For 9 point defects in crystals that contain oxygen I computed gap between filled and empty levels and maximum atomic spin moment at the RPBE level in Quantum ESPRESSO 7.5. The table gives the values. For the structures, I used those obtained earlier by relaxation with PBE.

```
crystal    crystal structure                                      defect  gap between filled and empty levels (eV)  max. spin moment of an atom (μB)
ZrO2                  P2_1/c                                     6.25% N                                      0.55                             0.536
Ba2TiPbO6               P4mm                Ba vacancy, cell of 29 atoms                                      0.00                             0.163
Zr3GeO8                I-42m                  Nb-doped, cell of 24 atoms                                      0.12                             0.413
GeO2                P4_12_12                  Bi-doped, cell of 24 atoms                                      0.44                             0.244
MgZnGeO4                C2/m                                     12.5% N                                      0.00                             0.407
Mg2Zn3O5                 R3m                                       20% N                                      0.00                             0.673
SrTiO3      cubic perovskite                Sr vacancy, cell of 39 atoms                                      0.00                             0.000
NaLuO2              I4_1/amd                  Pb-doped, cell of 32 atoms                                      0.61                             0.101
Al3GaO6                   Cm  Al vacancy (site 1 of 3), cell of 29 atoms                                      0.03                             0.639
```

I find the largest maximum atomic spin moment for Mg2Zn3O5 with 20% N (0.673 μB) and the smallest for the Sr vacancy in SrTiO3 (0.000 μB). The maximum atomic spin moment and the gap between filled and empty levels do not appear to be related in any clear way here.